# Computed volume per atom and formation energy of crystals of four elements

The following values are calculated, not measured: volume per atom and formation energy for 18 crystals of four elements, obtained with PBE in the unnamed plane-wave code. Unlike the other columns, the mean atomic mass is taken from the formula rather than from any calculation. Calculations of this kind do not establish whether all of these crystals can actually be made, and some of them exist only on paper.

```
crystal             mean atomic mass (u)  volume per atom (Å³)  formation energy (eV/atom)
CsKSn4Cl10 (I422)                   62.6                31.505                       -1.32
Eu2MnCrBi4 (Imm2)                  155.8                28.072                       -0.32
GaInGeSe4 (I-4m2)                   81.9                23.941                       -0.27
Ge2Sn2TeO (P4mm)                    87.7                23.056                       -0.01
VSnPbC (Pmm2)                       97.2                22.933                        0.60
Zr2Pb2N3Cl3 (Pmm2)                  74.5                21.140                       -0.64
VCrCd2Pt2 (R3m)                    119.7                20.203                        0.15
Ga2InAsP2 (P4mm)                    65.2                20.083                       -0.01
Si4Ge2SnC (Cm)                      48.5                19.956                        0.27
ScTa2NbRe2 (Cm)                    145.4                18.169                       -0.17
Ti4CoPt3Si8 (Pm)                    66.3                15.273                       -0.49
Pt2Ru2Si3Ge (Pm)                    93.6                14.749                       -0.60
TaSi2SnC2 (P3m1)                    63.3                14.476                        0.22
AlCoCuAs (Pmn2_1)                   56.1                13.960                       -0.18
ZrHfNb2O8 (C222)                    48.6                13.916                       -2.90
ZrHfTi2O8 (Pmmm)                    41.1                11.865                       -3.16
B6Sb2PN3 (P31m)                     31.8                10.935                        0.52
ZrNbAlN3 (I4mm)                     42.2                10.636                       -1.19
```

Crystals with a higher mean atomic mass tend to have a larger volume per atom as well, although the trend is not strict. One departure from the trend: ScTa2NbRe2 has a higher mean atomic mass than CsKSn4Cl10 (145.4 u versus 62.6 u), while its volume per atom is smaller (18.169 Å³ versus 31.505 Å³). A mean volume per atom of 14.389 Å³ is found for the 4 crystals that contain zirconium, compared with 19.808 Å³ for the remainder. For CsKSn4Cl10 the mean atomic mass is 62.6 u, and for TaSi2SnC2 it is 63.3 u, so the two are close. Their volumes per atom, however, are 31.505 Å³ and 14.476 Å³. The volume per atom ranges from 10.636 Å³ for ZrNbAlN3 to 31.505 Å³ for CsKSn4Cl10.